## Outward shift of the neighbours and maximum shift of a host atom calculated for bismuth vacancies in crystals that contain antimony

The table below lists the outward shift of the neighbours and maximum shift of a host atom of 6 bismuth vacancies in crystals that contain antimony, all calculated with PBE in VASP 6.6.1.

| crystal | crystal structure | defect | mean outward shift of neighbours (Å) | max. shift of a host atom (Å) |
|---|---|---|---|---|
| LuScBiSb | R3m | Bi vacancy, cell of 27 atoms | 0.0 | 0.0 |
| Rb2Mg2BiSb | P4mm | Bi vacancy, cell of 23 atoms | -0.1 | 0.1 |
| BiSbSe3 | – | Bi vacancy, sheet, cell of 19 atoms | 0.1 | 0.3 |
| InBi2SbTe6 | – | Bi vacancy (site 1 of 2), sheet, cell of 19 atoms | 0.0 | 1.7 |
| Bi3Sb5 | R3m | Bi vacancy, cell of 31 atoms | -0.7 | 1.8 |
| BiSbTe2Se | – | Bi vacancy, sheet, cell of 19 atoms | 0.3 | 2.3 |

Of all the crystals in the table, the Bi vacancy in BiSbTe2Se has the largest outward shift of the neighbours, 0.3 Å, and the Bi vacancy in Bi3Sb5 the smallest, -0.7 Å. Between the maximum shift of a host atom and the outward shift of the neighbours no clear relation can be seen in this table.